The table below lists 8 point defects in crystals that contain titanium with their gap between filled and empty levels, change in volume per atom, distance to the site's neighbours and maximum atomic spin moment, all calculated with PBE in the unnamed code.

| crystal | crystal structure | defect | gap between filled and empty levels (eV) | change in volume (%) | mean distance to neighbours (Å) | max. spin moment of an atom (μB) |
|---|---|---|---|---|---|---|
| SrTiO3 | R3m | Bi-doped, cell of 35 atoms | 0.23 | 5.3 | 2.18 | 0.1 |
| TiSe2O6 | P2_1/c | Sb-doped, cell of 36 atoms | 0.12 | 8.5 | 2.16 | 0.1 |
| HfTiPb2O6 | I4mm | In-doped, cell of 40 atoms | 0.26 | 0.3 | 2.67 | 0.2 |
| Ti3Sn3N8 | P-6 | 6.25% C | 0.47 | 1.4 | 2.01 | 0.3 |
| ZrHfTi2O8 | Pmm2 | N-doped, cell of 24 atoms | 0.26 | 1.0 | 2.15 | 0.6 |
| TiO2 | Fd-3m | 12.5% Yb | 0.00 | 5.4 | 2.07 | 0.9 |
| TiCoO3 | R-3 | Sn-doped, cell of 40 atoms | 0.03 | 1.8 | 2.09 | 2.5 |
| BaTi2PbO6 | Imm2 | 25% Fe | 0.00 | −0.4 | 1.87 | 2.8 |

For the distance to the site's neighbours, the range runs from 1.87 Å for BaTi2PbO6 with 25% Fe up to 2.67 Å for In-doped HfTiPb2O6. The distance to the site's neighbours and the maximum atomic spin moment mostly move in opposite directions here. A crystal with a larger distance to the site's neighbours usually has a smaller maximum atomic spin moment. One exception is Sn-doped TiCoO3 compared with Ti3Sn3N8 with 6.25% C: Sn-doped TiCoO3 has the larger distance to the site's neighbours of the two (2.09 Å against 2.01 Å), yet its maximum atomic spin moment is larger (2.5 μB against 0.3 μB). For TiO2 with 12.5% Yb the distance to the site's neighbours is 2.07 Å and for Sn-doped TiCoO3 it is 2.09 Å, which is nearly the same. The maximum atomic spin moments differ clearly, though, at 0.9 μB and 2.5 μB.